### Table of density of states near the Fermi level and net spin moment per atom for crystals that contain manganese

Values of density of states near the Fermi level and net spin moment per atom for 7 crystals that contain manganese are given below. They were computed with Quantum ESPRESSO using LDA. All structures had been relaxed beforehand using PBE. The mean atomic mass listed for each crystal follows directly from its formula.

| crystal | structure | DOS within 0.2 eV of the Fermi level (states/eV per atom) | mean atomic mass (u) | net moment per atom (μB) |
|---|---|---|---|---|
| Mn2CoNi | Pmm2 | 1.449 | 56.9 | 0.0 |
| Mn2Pd | P-3m1 | 1.394 | 72.1 | 2.4 |
| MnSi | P2_13 | 0.849 | 41.5 | 0.4 |
| Mn3SnC | Pm-3m | 0.830 | 59.1 | 0.6 |
| Mn2PdPt | P4/mmm | 0.584 | 102.8 | 2.2 |
| Mn2CoPd | P4/mmm | 0.536 | 68.8 | 2.3 |
| MnGa | P4/mmm | 0.513 | 62.3 | 1.2 |

Net spin moment per atom and mean atomic mass tend to rise together across the table. One exception: net spin moment per atom is 2.4 μB for Mn2Pd and 2.2 μB for Mn2PdPt, while mean atomic mass is 72.1 u for Mn2Pd and 102.8 u for Mn2PdPt, so the mean atomic mass of Mn2Pd is lower despite its larger net spin moment per atom. For the 3 entries that contain palladium, the mean net spin moment per atom is 2.3 μB. It is 0.6 μB for all other entries.